**Crystals that contain silicon: calculated mean nearest-neighbour distance and density**

We calculated mean nearest-neighbour distance and density for 12 crystals that contain silicon. The method was PBEsol, and the program was GPAW. The formula of each crystal fixes its mean atomic mass. The calculations play no part in it.

```
crystal             mean nearest-neighbour distance (Å)  mean atomic mass (u)  density (g/cm³)
CdSiO3 (R32)                                     1.8970                  37.7            6.125
Si2GeSnC2 (Cm)                                   2.0243                  45.3            4.954
Si4GeC (P3m1)                                    2.1350                  32.8            3.199
Ta3Mo3Si2C4 (P3m1)                               2.2276                  77.9           10.631
Si2Ge3Pb2C (Amm2)                                2.2405                  87.6            6.403
Ni5PtSi3 (Amm2)                                  2.2992                  63.6            9.165
CoPdSiGe (Pmn2_1)                                2.3432                  66.5            8.090
Si14GeSn (Amm2)                                  2.3660                  36.5            2.886
LiRu3Si2 (P6/mmm)                                2.5289                  61.1            6.584
Zr2TiMoSi8 (P2)                                  2.5432                  45.9            5.133
TlPt5Si (P4/mmm)                                 2.5456                 172.6           17.896
W3MoSi6Ge2 (Pm)                                  2.5948                  80.1            9.660
```

Where the density is higher, the mean atomic mass is usually higher too. Ni5PtSi3 and Si2Ge3Pb2C go against the tendency. The density is higher for Ni5PtSi3, at 9.165 g/cm³ against 6.403 g/cm³. Its mean atomic mass is still lower, at 63.6 u against 87.6 u. Si2Ge3Pb2C is less dense than Ni5PtSi3, although its atoms are heavier. Its atoms take up more room, with 22.708 Å³ per atom against 11.531 Å³. Density is mean atomic mass over volume per atom, so the larger volume accounts for the difference. The highest density belongs to TlPt5Si. The lowest belongs to Si14GeSn. Whether all of these crystals can be made is not shown by the calculations. Some exist only on paper.